Using WC in GPAW, net spin moments per atom were calculated for 9 crystals that contain silicon, and the table gives the results. The crystal structures were relaxed beforehand with another method, PBEsol. The mean atomic mass is not a result of the calculations but follows directly from the formula.

```
crystal             net moment per atom (μB)  mean atomic mass (u)
Co7PtSi4 (Pmm2)                         0.11                 60.00
Co7IrSi4 (Pmm2)                         0.07                 59.76
Co5NiSi3Ge3 (Imm2)                      0.18                 54.63
Fe2SiGe (P-6m2)                         0.56                 53.10
NbCrSiC (R3m)                           0.06                 46.25
Mn2SiTeO7 (Cm)                          0.73                 34.32
Cu2SiO4 (spinel)                        0.28                 31.31
Fe2SiO4 (spinel)                        1.14                 29.11
Mn2SiO4 (spinel)                        1.38                 28.85
```

Looking at the net spin moment per atom alone, the range runs from 0.06 μB for NbCrSiC to 1.38 μB for Mn2SiO4. As a rule, a larger net spin moment per atom goes with a lower mean atomic mass in this table. Compare Co7PtSi4 with NbCrSiC: Co7PtSi4 has the larger net spin moment per atom, 0.11 μB against 0.06 μB, and still its mean atomic mass (60.00 u) is higher than that of NbCrSiC (46.25 u). A mean net spin moment per atom of 0.88 μB belongs to the 4 crystals that contain oxygen. For the remaining crystals it is 0.20 μB.